Calculated band gaps of crystals of two elements

Calculated values of band gaps are reported here for 7 crystals of two elements. They were obtained with Quantum ESPRESSO 7.5 at the PBE+D3 level. The structures employed here were taken from earlier relaxations performed with PBE. The mean atomic mass requires no calculation, being determined by the composition of each crystal.

\begin{tabular}{lrrr}
\hline
crystal & structure & mean atomic mass (u) & band gap (eV) \\
\hline
LaGe2 & I4\_1/amd & 94.7 & 0.00 \\
InN & wurtzite & 64.4 & 0.00 \\
CdTe & zinc blende & 120.0 & 0.58 \\
ZnO & wurtzite & 40.7 & 0.75 \\
GaN & wurtzite & 41.9 & 1.75 \\
AlN & wurtzite & 20.5 & 4.04 \\
BN & wurtzite & 12.4 & 5.22 \\
\hline
\end{tabular}

As a rule, though not in every case, the mean atomic mass is lower for crystals whose band gap is larger. CdTe and InN depart from this trend: CdTe has the larger band gap (0.58 eV against 0.00 eV), yet its mean atomic mass is higher (120.0 u against 64.4 u). In the series BN 5.22 eV, AlN 4.04 eV, GaN 1.75 eV, InN 0.00 eV, only one element is replaced by the next heavier member of its group, and the band gap diminishes with every substitution. The mean band gap is 2.75 eV for the 4 crystals that contain nitrogen and 0.44 eV for those that do not.